**Crystals that contain oxygen: maximum atomic spin moments**

The following table contains calculated values of the maximum atomic spin moments for 13 crystals that contain oxygen. The calculations were carried out in GPAW with LDA+U. Relaxation of the crystal structures had been carried out with PBE in advance. It should be noted that the mean atomic mass is taken from the formula rather than from the calculations.

```
crystal             max. spin moment of an atom (μB)  mean atomic mass (u)
LaTiBi2O6 (P3m1)                                 0.6                  70.1
Ba2VSbO6 (Pm)                                    0.8                  54.3
HfTiV2O8 (Pm)                                    1.0                  38.0
Ti3VO8 (P-4m2)                                   1.1                  26.9
HfNi2SnO6 (R3)                                   1.8                  51.1
LaCoTeO2 (Pmm2)                                  2.4                  71.5
Li6CoO4 (P4_2/nmc)                               2.5                  15.0
BaCr2Bi2O (P4/mmm)                               3.4                 112.5
BaSrMnCoO5 (Pmmm)                                3.6                  46.5
LiFePO4 (Pnma)                                   3.6                  22.5
TaFePb2O6 (Fm-3m)                                4.2                  74.7
MgMnO2 (R-3m)                                    4.5                  27.8
ZrMnO3 (R3c)                                     4.5                  38.8
```

LaTiBi2O6 (mean atomic mass 70.1 u, maximum atomic spin moment 0.6 μB) and LaCoTeO2 (mean atomic mass 71.5 u, maximum atomic spin moment 2.4 μB) agree closely in the first property but not in the second. The mean atomic mass and the maximum atomic spin moment do not appear to be related in any clear way here. For the 3 crystals that contain titanium, the mean maximum atomic spin moment is 0.9 μB. For the remaining crystals it is 3.1 μB.